**Calculated mean nearest-neighbour distance and shear modulus for crystals of space group Cmmm**

Let's start with the table. It has 11 crystals of space group Cmmm, and the mean nearest-neighbour distance and shear modulus for each come from calculations with SevenNet-l3i5 in SevenNet.

| crystal | mean nearest-neighbour distance (Å) | shear modulus (GPa) |
|---|---|---|
| In4As3P | 2.819 | 24.95 |
| TiMnGa2 | 2.680 | 40.43 |
| NbV2W3 | 2.645 | 58.56 |
| Cu5AgPt2 | 2.634 | 56.19 |
| Co3PtSi8 | 2.314 | 32.24 |
| HfTa3O8 | 2.170 | 31.93 |
| IrWO4 | 2.031 | 78.29 |
| TaRuO4 | 2.011 | 75.63 |
| HfTi2TaO8 | 2.009 | 87.99 |
| TaAlO4 | 1.954 | 110.80 |
| WMo2O9 | 1.926 | 93.80 |

If you sort by shear modulus, the mean nearest-neighbour distance mostly goes down, so a higher shear modulus tends to come with a smaller mean nearest-neighbour distance. If you compare NbV2W3 with HfTa3O8, it goes against the trend. NbV2W3 has the higher shear modulus (58.56 GPa against 31.93 GPa), and still its mean nearest-neighbour distance (2.645 Å) is larger than that of HfTa3O8 (2.170 Å). For shear modulus, the two ends are TaAlO4 at 110.80 GPa and In4As3P at 24.95 GPa.